# Calculated maximum shift of a host atom, outward shift of the neighbours, defect formation energy and density of states near the Fermi level for point defects in crystals that contain titanium

Below are 14 point defects in crystals that contain titanium with their maximum shift of a host atom, outward shift of the neighbours, defect formation energy and density of states near the Fermi level. All values were calculated with LDA using the unnamed code.

```
crystal    crystal structure                                                                    defect  max. shift of a host atom (Å)  mean outward shift of neighbours (Å)  defect formation energy (eV)  DOS within 0.4 eV of the Fermi level (states/eV per atom)
Ti4VCrC4                C2/m                         Cr-on-Ti antisite (site 1 of 2), cell of 30 atoms                            0.1                                   0.0                           1.1                                                        0.6
TiGe2                   Fddd                                              Ti vacancy, cell of 35 atoms                            0.1                                   0.0                           3.4                                                        0.4
TiVO4                   Cmmm                                        V-on-Ti antisite, cell of 24 atoms                            0.1                                   0.0                           1.9                                                        0.5
TiAg                  P4/nmm                                              Ag vacancy, cell of 31 atoms                            0.0                                   0.0                           1.4                                                        0.6
Ti2InAg                 P4mm                                       Ag-on-In antisite, cell of 32 atoms                            0.2                                   0.0                          -0.4                                                        0.9
Sr2TiNbO6             P4/mmm                       O vacancy (next to 1 Nb and 1 Ti), cell of 29 atoms                            0.2                                   0.0                           6.7                                                        0.3
TiNi5                  F-43m                                       Ni-on-Ti antisite, cell of 24 atoms                            0.0                                   0.0                           1.6                                                        1.3
Ti5Al2C3                R-3m                         Al-on-Ti antisite (site 3 of 3), cell of 40 atoms                            0.0                                   0.0                           1.8                                                        0.4
Ti2NbWO8                  Pm                                 O vacancy (site 4 of 8), cell of 23 atoms                            0.2                                   0.0                           6.0                                                        0.4
TiTaNbC3                  Cm  Nb vacancy, +0.75% biaxial strain in the (10-10) plane, cell of 23 atoms                            0.1                                   0.0                           6.1                                                        0.3
Ti2NbN3                 C2/m                                 N vacancy (site 3 of 4), cell of 23 atoms                            0.1                                   0.1                           2.8                                                        0.4
Ti4Co7Ge6              Im-3m                         Ti-on-Co antisite (6-fold site), cell of 34 atoms                            0.1                                   0.1                           1.3                                                        0.6
Ti2InN              P6_3/mmc                                       In-on-Ti antisite, cell of 32 atoms                            0.1                                   0.1                           4.1                                                        0.5
TiIrO4                  Cmmm                                              Ir vacancy, cell of 23 atoms                            0.3                                   0.2                           3.8                                                        0.5
```

The density of states near the Fermi level and the defect formation energy broadly run in opposite directions: crystals with a higher density of states near the Fermi level generally have a lower defect formation energy. For the In-on-Ti antisite in Ti2InN and the Al-on-Ti antisite in Ti5Al2C3 the order is different: the In-on-Ti antisite in Ti2InN has the higher density of states near the Fermi level (0.5 states/eV per atom versus 0.4 states/eV per atom), while its defect formation energy (4.1 eV) is higher than that of the Al-on-Ti antisite in Ti5Al2C3 (1.8 eV). Averaged over the 4 crystals that contain niobium, the defect formation energy is 5.4 eV. The remaining crystals average 2.0 eV. Values of defect formation energy range from -0.4 eV for the Ag-on-In antisite in Ti2InAg to 6.7 eV for the O vacancy in Sr2TiNbO6. The pure elements serve as the reservoir for exchanged atoms, and all defects are neutral.